Crystals of the Cu3Au type: calculated density and volume per atom

Calculations with PBE, carried out in VASP, provide the density and volume per atom of the 11 crystals of the Cu3Au type listed below.

\begin{tabular}{lrr}
\hline
crystal & density (g/cm³) & volume per atom (Å³) \\
\hline
Sc3Be & 2.98 & 20.1 \\
SnS3 & 4.55 & 19.6 \\
Sc3W & 6.34 & 20.9 \\
BTe3 & 6.60 & 24.8 \\
Ni3Cl & 7.07 & 12.4 \\
BaNb3 & 7.71 & 22.4 \\
ReSb3 & 10.18 & 22.5 \\
MoPb3 & 11.61 & 25.7 \\
Hf3Ru & 13.39 & 19.7 \\
MnHg3 & 14.26 & 19.1 \\
W3Si & 15.65 & 15.4 \\
\hline
\end{tabular}

The volume per atom ranges from 12.4 Å³ for Ni3Cl to 25.7 Å³ for MoPb3. Comparing volume per atom with density across the table does not reveal a consistent trend. Dividing the mean atomic mass by the volume per atom gives the density. When these are in u and Å³ respectively, multiplication by 1.6605 gives g/cm³. The volume per atom is nearly the same for SnS3 and Hf3Ru (19.6 Å³ and 19.7 Å³), but their densities differ clearly, at 4.55 g/cm³ and 13.39 g/cm³.

As is usual for PBE, the volumes are slightly larger than measured. The densities are correspondingly slightly too low.